### Table of point defects in crystals that contain tin: change in volume per atom and distance to the site's neighbours

With MACE-MPA-0 in MACE, the change in volume per atom and distance to the site's neighbours were calculated for 7 point defects in crystals that contain tin. The results are listed in the table.

```
crystal	crystal structure	defect	change in volume (%)	mean distance to neighbours (Å)
Si3Ge2SnC2	Pmm2	25% Bi, +3% biaxial strain in the (001) plane	4.0	2.72
Pt3Sn4	R-3m	6.25% Pb	0.8	2.97
Ge7Sn	P3m1	3.57% In	1.5	2.62
Si2Ge3SnN8	Pm	6.25% C	0.8	1.92
Si5Sn	P3m1	Ga-doped, cell of 24 atoms	0.7	2.48
Cu2ZnSnS4	I-42m	Mn-doped, cell of 32 atoms	-1.9	2.31
SnC	P6_3mc	25% B	2.0	2.23
```

- The change in volume per atom ranges from -1.9 % for Mn-doped Cu2ZnSnS4 to 4.0 % for Si3Ge2SnC2 with 25% Bi.
- In this table, no clear relation is seen between change in volume per atom and distance to the site's neighbours.
- If only the 3 crystals that contain germanium are taken, the mean change in volume per atom is 2.1 %. For the others, the mean is 0.4 %.